The values of lattice parameter a and density shown here for 9 crystals of space group Pmna that contain oxygen were obtained from calculations with MACE-MPA-0, run in MACE. The mean atomic mass is not a result of the calculations, but follows directly from the chemical formula.

| crystal | a (Å) | density (g/cm³) | mean atomic mass (u) |
|---|---|---|---|
| TaPb2BiO6 | 5.979 | 9.50 | 90.0 |
| TaFePb2O6 | 5.701 | 9.35 | 74.7 |
| CuPtO2 | 5.319 | 10.04 | 72.7 |
| CdPdO2 | 5.608 | 7.16 | 62.7 |
| Sr2HfSnO6 | 5.813 | 6.84 | 56.8 |
| Sr2ZrHfO6 | 5.864 | 6.33 | 54.1 |
| ZnPdO2 | 5.444 | 6.74 | 50.9 |
| Al5CuO8 | 5.729 | 4.06 | 23.3 |
| LiAl5O8 | 5.682 | 3.51 | 19.3 |

Of all the entries, TaPb2BiO6 reaches the largest lattice parameter a and CuPtO2 the smallest, with 5.979 Å and 5.319 Å respectively. Knowing the mean atomic mass of a crystal in this set says little about its lattice parameter a.